**Crystals of space group C2/m, calculated volume per atom and density of states near the Fermi level**

CP2K calculations with PBE provided the volume per atom and density of states near the Fermi level of the 16 crystals of space group C2/m in the table. Calculations of this kind do not establish whether all of these crystals can be synthesized, and some of them exist only hypothetically.

| crystal | volume per atom (Å³) | DOS within 0.2 eV of the Fermi level (states/eV per atom) |
|---|---|---|
| Hf2V2CN3 | 10.43 | 0.53 |
| Ta3VC4 | 10.62 | 0.41 |
| Ta4VC5 | 10.73 | 0.35 |
| TiTa3C4 | 10.85 | 0.30 |
| Ta3WC4 | 10.90 | 0.32 |
| InCo2CuO4 | 11.23 | 0.42 |
| Hf4CN3 | 11.81 | 0.27 |
| WCS | 11.91 | 0.41 |
| ZrHf2WC4 | 11.96 | 0.30 |
| AlNi | 12.35 | 0.39 |
| Sr2HfRuO6 | 13.19 | 0.28 |
| Si3C | 14.89 | 0.11 |
| Pd4SiGe | 16.47 | 0.51 |
| Ta3S4 | 17.40 | 0.42 |
| LiZr2S4 | 20.79 | 0.34 |
| PdTeSe | 23.50 | 0.45 |

Among the crystals listed, the density of states near the Fermi level gives no clear indication of the volume per atom.